### Films that contain sodium: ionisation energy, band gap and electron affinity

Below are 17 films that contain sodium with their ionisation energy, band gap and electron affinity. All values are calculated: PBEsol, run in VASP. All structures had been relaxed with PBE first.

| crystal | crystal structure | film | ionisation energy (eV) | band gap (eV) | electron affinity (eV) |
|---|---|---|---|---|---|
| Na3AsS4(001) | P-42_1c | 14.4 Å | 5.9 | 1.676 | 4.25 |
| RbNaTiF6(110) | F-43m | 12.0 Å | 8.3 | 4.282 | 4.04 |
| NaLiAl2S4(11-20) | P3m1 | 9.6 Å | 5.8 | 2.253 | 3.54 |
| NaS(10-10) | P-62m | 17.7 Å | 3.8 | 0.278 | 3.50 |
| Na2LiGaAs2(110) | Cmce | 13.9 Å | 4.2 | 0.677 | 3.48 |
| Na2Au2TeSe(010) | Amm2 | 9.3 Å | 5.2 | 1.959 | 3.24 |
| Na5I2Cl3(100) | C2/m | 18.4 Å | 6.6 | 3.450 | 3.13 |
| NaAlO2(010) | Pna2_1 | 7.1 Å | 5.7 | 2.943 | 2.79 |
| Na2LaLuS4(010) | C2/m | 10.1 Å | 4.7 | 2.052 | 2.69 |
| Na3ICl2(10-10) | P-3m1 | 11.0 Å | 5.7 | 3.136 | 2.60 |
| NaBiO2(001) | C2/c | 4.8 Å | 4.8 | 2.329 | 2.49 |
| NaSrP(10-10) | P-62m | 6.7 Å | 2.8 | 0.371 | 2.47 |
| Na2S(010) | Pnma | 8.6 Å | 4.0 | 1.882 | 2.11 |
| NaMgAs(001) | P4/nmm | 21.6 Å | 3.0 | 0.944 | 2.08 |
| RbNaICl(110) | P4mm | 12.9 Å | 5.8 | 3.819 | 1.93 |
| NaLaO2(110) | – | 8 Å, La at the surface | 3.4 | 1.775 | 1.65 |
| Na3HF2(100) | C2/m | 10.0 Å | 4.5 | 3.576 | 0.90 |

The ionisation energy is highest for RbNaTiF6(110), with 8.3 eV, and lowest for NaSrP(10-10), with 2.8 eV. Where the ionisation energy is higher, the band gap is mostly larger as well.

Na3AsS4(001) and Na3HF2(100) go against this. Na3AsS4(001) has the higher ionisation energy (5.9 eV against 4.5 eV), yet its band gap is smaller: 1.676 eV against 3.576 eV. Mean ionisation energy: 6.0 eV for the 3 crystals that contain chlorine, 4.7 eV for the rest.